# Maximum zone-centre phonon frequency without LO shift, density, minimum optical phonon frequency and lattice parameter a computed for a set of crystals of space group F-43m

We calculated the maximum zone-centre phonon frequency without LO shift, density, minimum optical phonon frequency and lattice parameter a of 8 crystals of space group F-43m with rigid-ion Morse. The runs were done in LAMMPS. The table below collects the results.

| crystal | max. phonon at Γ, no LO shift (cm⁻¹) | density (g/cm³) | min. optical phonon at Γ (cm⁻¹) | a (Å) |
|---|---|---|---|---|
| TiNi4SnO8 | 867 | 5.7 | 144 | 8.502 |
| TiNi4GeO8 | 865 | 5.5 | 158 | 8.339 |
| TiNi4SiO8 | 881 | 5.2 | 151 | 8.258 |
| Mg4SiGeO8 | 895 | 3.9 | 215 | 8.254 |
| SnSiO4 | 1030 | 2.6 | 77 | 8.147 |
| TiGeO4 | 1039 | 2.3 | 90 | 8.085 |
| BaCaZrTiO6 | 919 | 5.2 | -112 | 8.084 |
| MgAl4CoO8 | 940 | 4.0 | 212 | 8.068 |

TiNi4SnO8 has the largest lattice parameter a in the table, at 8.502 Å. MgAl4CoO8 has the smallest, at 8.068 Å. Crystals with a higher maximum zone-centre phonon frequency without LO shift tend to have a smaller lattice parameter a. The trend is not strict. The trend does not hold for SnSiO4 and BaCaZrTiO6. SnSiO4 has a maximum zone-centre phonon frequency without LO shift of 1030 cm⁻¹, which is higher than the 919 cm⁻¹ of BaCaZrTiO6. Its lattice parameter a of 8.147 Å is still larger than the 8.084 Å of BaCaZrTiO6. The phonon frequencies are tabulated below. A negative value represents an imaginary mode. Such a mode means the structure is not stable in this form. Such calculations leave open whether each of these crystals can be made. Some are so far known only on paper.